Calculated substitution energy, distance to the site's neighbours and change in volume per atom of point defects in crystals that contain tungsten

For 10 point defects in crystals that contain tungsten, the substitution energy, distance to the site's neighbours and change in volume per atom were calculated with rev-vdW-DF2 using VASP, and the values are given below.

```
crystal,crystal structure,defect,substitution energy (eV),mean distance to neighbours (Å),change in volume (%)
WMo3S8,Imm2,"Fe-doped, cell of 24 atoms",2.84,2.34,-0.6
WSeS,P-6m2,"Fe-doped, cell of 24 atoms",2.60,2.36,-0.5
WMoSeS3,Cm,"Re-doped, cell of 24 atoms",1.86,2.43,-0.2
TaWSe4,P-6m2,"Mo-doped, cell of 24 atoms",-0.41,2.56,0.0
Nb2WMoS8,Pmm2,"In-doped, cell of 24 atoms",4.42,2.58,2.9
WMoTeS3,P3m1,"Sb-doped, cell of 24 atoms",4.36,2.59,4.0
TaWS4,P-6m2,"La-doped, cell of 24 atoms",2.11,2.69,5.8
WMoSe4,P-6m2,"Bi-doped, +2.4% biaxial strain in the (0001) plane, cell of 24 atoms",4.75,2.77,0.1
NbWTe4,P-6m2,"Sc-doped, cell of 24 atoms",-0.66,2.86,1.9
W2Mo2Te7Se,P3m1,"In-doped, cell of 36 atoms",3.06,2.96,2.0
```

The smallest distance to the site's neighbours was calculated for Fe-doped WMo3S8 and the largest for In-doped W2Mo2Te7Se, with values of 2.34 Å and 2.96 Å respectively. Crystals with a larger distance to the site's neighbours tend to have a larger change in volume per atom as well.

This tendency is not followed by Bi-doped WMoSe4 and In-doped Nb2WMoS8. Although Bi-doped WMoSe4 has the larger distance to the site's neighbours (2.77 Å, compared with 2.58 Å for In-doped Nb2WMoS8), its change in volume per atom of 0.1 % is smaller than the 2.9 % of In-doped Nb2WMoS8. The mean distance to the site's neighbours is 2.50 Å for the 6 crystals that contain sulfur and 2.79 Å for all others. The defect energies are calculated for neutral defects, with atoms exchanged with the pure elements.